The calculations used r2SCAN as implemented in VASP. They were carried out for 8 crystals of space group C2/m. The table gives the resulting formation energy, volume per atom and density of states near the Fermi level. The mean atomic mass was taken from the formula. The calculations do not affect it.

```
crystal	formation energy (eV/atom)	volume per atom (Å³)	DOS within 0.2 eV of the Fermi level (states/eV per atom)	mean atomic mass (u)
Ti2W3Si4	-0.1927	14.49	0.5	84.4
NiCuPd2Sn4	-0.2959	18.98	0.4	101.2
Ag3SbTe4	-0.0710	26.85	0.4	119.5
NiCu6	0.0116	11.29	0.4	62.9
Ag3BiTe4	-0.0959	27.89	0.4	130.4
Hf2Ta3C5	-0.9405	11.59	0.2	96.0
TaW2Si6	-0.3249	13.77	0.2	79.7
HfNbN2	-1.6569	11.23	0.2	74.9
```

Sorted by volume per atom, the table starts with HfNbN2 at 11.23 Å³. It ends with Ag3BiTe4 at 27.89 Å³. Crystals with a higher mean atomic mass mostly have a larger volume per atom as well. An exception appears with Hf2Ta3C5 and Ti2W3Si4. With 96.0 u, Hf2Ta3C5 has the higher mean atomic mass, while Ti2W3Si4 has 84.4 u. The volume per atom of Hf2Ta3C5, 11.59 Å³, is smaller than the 14.49 Å³ of Ti2W3Si4.